**Calculated shear modulus and mean nearest-neighbour distance for crystals that contain lanthanum**

We calculated shear modulus and mean nearest-neighbour distance for 14 crystals that contain lanthanum. The runs used PET-MAD-S 1.6+D3(BJ) in UPET. Results are in the table.

```
crystal,structure,shear modulus (GPa),mean nearest-neighbour distance (Å)
Li6La2SeC2S,Cm,47,2.3505
La2CdNiO6,R3,41,2.0184
La6Ag2SiGeS14,P3,31,2.4727
CsLaNF,R3m,26,2.6447
La2SeCl2F2,R-3m,26,2.6917
RbLaF4,R-3m,26,2.4388
Li2LaBiS4,C2/m,23,2.6831
LaTeCl,P6_3mc,18,3.0166
La2BrCl5,Pm,18,2.9497
La2Br5Cl,Pm,16,3.0490
KLaBrCl3,R3m,12,2.9311
KLaBr2Cl2,R3m,11,2.9707
KLaBr4,R-3m,11,3.0605
KLaBr3Cl,R3m,10,3.0262
```

In most cases, a larger mean nearest-neighbour distance goes with a lower shear modulus. LaTeCl and KLaBrCl3 do not fit. With 3.0166 Å against 2.9311 Å, LaTeCl has the larger mean nearest-neighbour distance. Its shear modulus, 18 GPa, is nonetheless higher than that of KLaBrCl3, 12 GPa. KLaBr4 has the largest mean nearest-neighbour distance in the table, at 3.0605 Å. La2CdNiO6 has the smallest, at 2.0184 Å.